**Volume per atom, band gap and density of crystals that contain oxygen**

BEEF-vdW calculations performed in VASP 6.6.1 provide the volume per atom, band gap and density of the 9 crystals that contain oxygen collected here. Unlike the other columns, the mean atomic mass is determined by the formula alone and was not calculated.

\begin{tabular}{lrrrrr}
\hline
crystal & structure & mean atomic mass (u) & volume per atom (Å³) & band gap (eV) & density (g/cm³) \\
\hline
LuBiO4 & I4\_1/a & 74.66 & 13.4 & 0.62 & 9.26 \\
LuSbO4 & I4\_1/a & 60.12 & 12.7 & 2.21 & 7.89 \\
CdO & rock salt & 64.20 & 13.9 & 0.00 & 7.66 \\
YTaO4 & P2/c & 55.64 & 12.7 & 4.09 & 7.28 \\
SrBiAsO6 & P312 & 51.95 & 15.0 & 1.48 & 5.76 \\
BaTiO3 & R3m & 46.64 & 13.6 & 2.64 & 5.70 \\
K2TaNbO6 & Fm-3m & 44.80 & 13.2 & 1.83 & 5.65 \\
TaAl2N3O & Immm & 41.85 & 12.4 & 0.00 & 5.62 \\
Y2Si2O7 & C2/m & 31.45 & 13.4 & 5.03 & 3.90 \\
\hline
\end{tabular}

A higher mean atomic mass is, for most entries, accompanied by a higher density. CdO and LuSbO4 run counter to this tendency. With 64.20 u, CdO has a higher mean atomic mass than LuSbO4 with 60.12 u, but a lower density: 7.66 g/cm³ compared with 7.89 g/cm³. With 9.26 g/cm³, LuBiO4 has the highest density of all entries, whereas the density of Y2Si2O7, 3.90 g/cm³, is the lowest.